For 10 crystals that contain tellurium, the table gives mean nearest-neighbour distance and Fermi velocity as calculated with PBE+D3(BJ) in GPAW 26.7.0. The mean atomic mass follows directly from each formula.

```
crystal  structure  mean nearest-neighbour distance (Å)  mean Fermi velocity (×10⁵ m/s)  mean atomic mass (u)
PdTe2    CdI2 type                                2.706                           6.820                 120.5
PdTeSe        P3m1                                2.611                           6.289                 104.3
BeSiTeC        R3m                                2.020                           6.029                  44.2
NiTeSe        P3m1                                2.467                           5.611                  88.4
CdTe     NiAs type                                3.016                           4.948                 120.0
TiTeSe        P3m1                                2.606                           3.866                  84.8
NbTeSe         R3m                                2.655                           2.780                  99.8
TaTeSe         R3m                                2.658                           2.747                 129.2
VTeSe          R3m                                2.547                           2.316                  85.8
HfTeS          R3m                                2.664                           2.070                 112.7
```

Here the Fermi velocity says little about the mean nearest-neighbour distance. In the series VTeSe 2.316 ×10⁵ m/s, NbTeSe 2.780 ×10⁵ m/s, TaTeSe 2.747 ×10⁵ m/s, one element moves down its group, but the Fermi velocity does not change in one direction throughout.